**Volume per atom and density of states near the Fermi level across crystals that contain hafnium**

Here you will find 12 crystals that contain hafnium, each with its volume per atom and density of states near the Fermi level as calculated in CP2K at the PBE level.

| crystal | volume per atom (Å³) | DOS within 0.2 eV of the Fermi level (states/eV per atom) |
|---|---|---|
| ZrHf2C2N (P3m1) | 12.43 | 0.16 |
| HfMo2N3 (Immm) | 10.89 | 0.46 |
| Hf4CdPt (C2/m) | 20.69 | 0.61 |
| Hf4ZnPbC2 (P-6m2) | 17.39 | 0.37 |
| ZrHf (P-3m1) | 23.06 | 0.86 |
| HfNb2MoN4 (Pmm2) | 10.74 | 0.18 |
| Hf2Ti3N5 (C2/m) | 10.53 | 0.39 |
| Hf5C2N3 (I4/mmm) | 11.86 | 0.23 |
| ZrHfCu (I4mm) | 19.17 | 0.54 |
| HfTiC2 (Pmmn) | 11.38 | 0.14 |
| HfNbS4 (P-4m2) | 19.48 | 0.79 |
| Hf5Cd (P-62m) | 22.29 | 0.80 |

In general, where the density of states near the Fermi level is higher, the volume per atom is larger too, with some exceptions. Hf2Ti3N5 does not fit this tendency. Its density of states near the Fermi level is higher than that of ZrHf2C2N (0.39 states/eV per atom against 0.16 states/eV per atom), yet its volume per atom is smaller (10.53 Å³ against 12.43 Å³). The 4 crystals that contain carbon have a mean density of states near the Fermi level of 0.23 states/eV per atom, the others one of 0.58 states/eV per atom.